Crystals that contain hydrogen: minimum direct gaps

Calculations with DD-RSH-CAM in VASP give the minimum direct gaps shown here. The set holds 7 crystals that contain hydrogen. The geometry was not relaxed here. That step used r2SCAN+D3(BJ) beforehand. Mean atomic mass needs no calculation. The formula alone gives it.

\begin{tabular}{lrrr}
\hline
crystal & structure & minimum direct gap (eV) & mean atomic mass (u) \\
\hline
CdH6C2 & P2\_1/c & 6.3 & 15.83 \\
HgH4C3Br2N & P-1 & 5.5 & 37.68 \\
SnH20Se2C8Cl4 & P2\_1/c & 5.5 & 15.28 \\
H3C3S & P2\_1/c & 3.4 & 10.16 \\
PH2C8OF3 & P-1 & 3.1 & 13.47 \\
PH2SeC8F3 & P-1 & 3.1 & 17.67 \\
H2C9S2N2Cl2 & P-1 & 2.8 & 16.07 \\
\hline
\end{tabular}

Of all the crystals here, CdH6C2 has the largest minimum direct gap. Its value is 6.3 eV. The smallest minimum direct gap is that of H2C9S2N2Cl2, 2.8 eV. Knowing the minimum direct gap of a crystal here does not help predict its mean atomic mass. Not all of these crystals may be possible to make. The calculations do not settle this, and some exist only on paper.